## Calculated values: substitution energy, change in volume per atom and distance to the site's neighbours of bismuth-doped crystals

This table gives calculated substitution energy, change in volume per atom and distance to the site's neighbours for 15 bismuth-doped crystals. The calculations used r2SCAN+D3(BJ) and were run in the unnamed code.

```
crystal,crystal structure,defect,substitution energy (eV),change in volume (%),mean distance to neighbours (Å)
SbTe,P-3m1,"Bi-doped, cell of 48 atoms",-0.3,0.37,3.14
In3Te4,R-3m,"Bi-doped, cell of 28 atoms",0.7,1.16,3.11
Hf2TeSeS2,P3m1,"Bi-doped, cell of 24 atoms",1.6,-0.40,3.05
TaSe2,R3m,"Bi-doped, cell of 24 atoms",1.9,0.87,2.96
MgSe,rock salt,"Bi-doped, cell of 54 atoms",4.3,1.47,2.86
WSeS,P-6m2,"Bi-doped, cell of 24 atoms",2.6,2.45,2.86
SiTe2,CdI2 type,"Bi-doped, cell of 54 atoms",0.7,-0.17,2.84
CuInS2,I-42d,"Bi-doped, cell of 32 atoms",2.4,3.91,2.78
PtTeS,P-3m1,"Bi-doped, cell of 24 atoms",0.2,0.44,2.76
MoS2,R3m,"Bi-doped, cell of 36 atoms",6.0,3.81,2.66
Cu2ZnSnS4,I-4,"Bi-doped, cell of 32 atoms",2.6,2.76,2.65
VPt3S8,P-3m1,"Bi-doped, cell of 36 atoms",1.6,3.82,2.64
As2S3,P2_1/c,"Bi-doped, cell of 40 atoms",-0.3,0.93,2.58
Mg3Zn2O5,R-3m,"Bi-doped, cell of 70 atoms",5.3,3.16,2.31
Mg2InSbN4,Pmn2_1,"Bi-doped, cell of 32 atoms",2.0,1.24,2.11
```

At 3.91 %, Bi-doped CuInS2 has the largest change in volume per atom in the table, and Bi-doped Hf2TeSeS2, at −0.40 %, has the smallest. In most cases, a crystal with a larger change in volume per atom than another also has the higher substitution energy of the two. The tendency does not hold for Bi-doped VPt3S8 and Bi-doped MgSe: Bi-doped VPt3S8 has the larger change in volume per atom of the two, 3.82 % against 1.47 %, but its substitution energy, 1.6 eV, is lower than that of Bi-doped MgSe, 4.3 eV. A mean change in volume per atom of 0.28 % is found for the 5 crystals that contain tellurium, against 2.44 % for all others in the table. The substitution energy of Bi-doped MoS2 is 6.0 eV, that of Bi-doped VPt3S8 is 1.6 eV, even though their change in volume per atom is nearly identical (3.81 % and 3.82 %). The defects are neutral, and their energies refer to atoms exchanged with the pure elements.